The table gives calculated values for 13 films with (100) faces. It shows the band gap and ionisation energy. We used AM05 in SIESTA for all of them. The relaxation of the structures was done beforehand, with PBEsol.

```
crystal            crystal structure                    film  band gap (eV)  ionisation energy (eV)
BaCaZr2O6(100)                  Imm2                   8.8 Å           3.54                     5.7
Ba2Mn2Se2OF2(100)             I4/mmm                   4.2 Å           0.48                     3.8
Sr2Zn2SbAsF2(100)                  –  8 Å, Sb at the surface           0.73                     3.0
Ga3In2As5(100)                    C2                  18.5 Å           0.96                     4.6
InHO2(100)                    Pmn2_1                   4.9 Å           1.45                     5.9
MgZn2S3(100)                   I-4m2                   3.8 Å           3.43                     6.3
Cd3Te2Se(100)                  I-4m2                   4.5 Å           2.11                     5.3
SrZnAsF(100)                       –  8 Å, As at the surface           1.39                     3.3
HfO2(100)                   P4_2/nmc                   5.4 Å           2.68                     4.4
Al2GaP2N(100)                   Imm2                   9.0 Å           0.81                     5.0
HfTiO4(100)                     P2_1                   4.9 Å           2.72                     7.2
MgSiN2(100)                   Pna2_1                  10.6 Å           2.28                     4.6
Zn2CdSeS2(100)                  Imm2                   3.9 Å           2.75                     5.8
```

Crystals with a larger band gap mostly have a higher ionisation energy as well. This is a trend, not a strict rule. An exception is BaCaZr2O6(100). Its band gap is larger than that of HfTiO4(100), at 3.54 eV against 2.72 eV. Its ionisation energy is lower, though, at 5.7 eV against 7.2 eV. The same happens with HfO2(100) and InHO2(100). HfO2(100) has a larger band gap than InHO2(100), 2.68 eV compared with 1.45 eV. Its ionisation energy is lower, though: 4.4 eV compared with 5.9 eV. For band gap, HfO2(100) and HfTiO4(100) are almost equal (2.68 eV and 2.72 eV). For ionisation energy, they are clearly apart (4.4 eV and 7.2 eV).